Listed below are 7 films that contain sulfur together with their minimum direct gap and ionisation energy, each obtained from an HSEsol calculation in the unnamed code. The geometries used here are not relaxed with the same method as the properties. They come from an earlier relaxation with PBE.

```
crystal             crystal structure                    film  minimum direct gap (eV)  ionisation energy (eV)
PbS(001)                    rock salt                  15.0 Å                     1.27                    4.78
SnPb4S5(100)                   I4/mmm                   8.5 Å                     1.73                    4.91
Si2SO3(100)                         –   8 Å, S at the surface                     2.50                    5.00
Li5Ga5Te8S2(11-20)                  –  11 Å, S at the surface                     1.48                    5.74
ZnHg2SeS2(11-20)                 P3m1                   8.3 Å                     1.73                    6.24
ZnS(10-10)                     P6_3mc                  16.7 Å                     2.85                    6.53
Zn2Cd3S5(010)                      Cm                   8.1 Å                     2.82                    6.72
```

On balance, a larger minimum direct gap goes with a higher ionisation energy in this set. An exception is SnPb4S5(100) compared with Li5Ga5Te8S2(11-20): although the minimum direct gap of SnPb4S5(100) is larger (1.73 eV against 1.48 eV), its ionisation energy is lower (4.91 eV against 5.74 eV).